What follows is a table of mean nearest-neighbour distance, effective electron mass and minimum direct gap for 6 crystals of space group P4/mmm, computed with VASP at the LDA level.

| crystal | mean nearest-neighbour distance (Å) | electron mass (mₑ) | minimum direct gap (eV) |
|---|---|---|---|
| KLaHf2O6 | 2.181 | 0.539 | 3.54 |
| ZrSn2Pb3O9 | 2.190 | 0.350 | 2.55 |
| KLaSn2O6 | 2.166 | 0.230 | 2.32 |
| ZrGe2SnO6 | 2.167 | 0.291 | 1.65 |
| RbNaPb2Cl6 | 2.980 | 0.612 | 1.53 |
| YAl5N6 | 1.963 | 0.117 | 0.36 |

As a rule, though not without exceptions, the crystals whose effective electron mass is larger are also those whose mean nearest-neighbour distance is larger. Set against ZrSn2Pb3O9, KLaHf2O6 breaks the pattern: with 0.539 mₑ its effective electron mass is larger than the 0.350 mₑ of ZrSn2Pb3O9, but with 2.181 Å its mean nearest-neighbour distance is smaller than the 2.190 Å of ZrSn2Pb3O9. The mean nearest-neighbour distance is largest for RbNaPb2Cl6, with 2.980 Å, and smallest for YAl5N6, with 1.963 Å.